### Band gap and ionisation energy for a set of films with (11-20) faces

Calculations with r2SCAN in GPAW were carried out for 9 films with (11-20) faces, and the resulting band gap and ionisation energy are collected in the table.

\begin{tabular}{lrrrr}
\hline
crystal & crystal structure & film & band gap (eV) & ionisation energy (eV) \\
\hline
SiGe(11-20) & wurtzite & 3.9 Å, H-capped & 3.3 & 5.69 \\
InSb(11-20) & wurtzite & 9.2 Å & 1.3 & 5.00 \\
Al2PN(11-20) & P3m1 & 8.7 Å & 1.6 & 5.22 \\
AlIn2Sb3(11-20) & P3m1 & 4.5 Å & 1.5 & 5.15 \\
KClO3(11-20) & R3m & 11.4 Å & 5.7 & 6.76 \\
CdS(11-20) & wurtzite & 4.1 Å & 2.7 & 6.40 \\
InAs(11-20) & wurtzite & 6.4 Å & 1.3 & 5.45 \\
Zn2BeSeS2(11-20) & P3m1 & 7.5 Å & 3.2 & 6.21 \\
CdTe(11-20) & wurtzite & 6.9 Å & 2.2 & 5.71 \\
\hline
\end{tabular}

The highest ionisation energy in the table is found for KClO3(11-20) (6.76 eV), and the lowest ionisation energy for InSb(11-20) (5.00 eV). On the whole, ionisation energy increases along with band gap: where the band gap is larger, the ionisation energy is usually higher too. Exceptions exist, such as SiGe(11-20) compared with CdS(11-20). The band gap of SiGe(11-20) (3.3 eV) is larger than that of CdS(11-20) (2.7 eV), but its ionisation energy (5.69 eV) is lower than 6.40 eV. A mean ionisation energy of 5.20 eV is obtained for the 3 crystals that contain indium, compared with 6.00 eV for the others.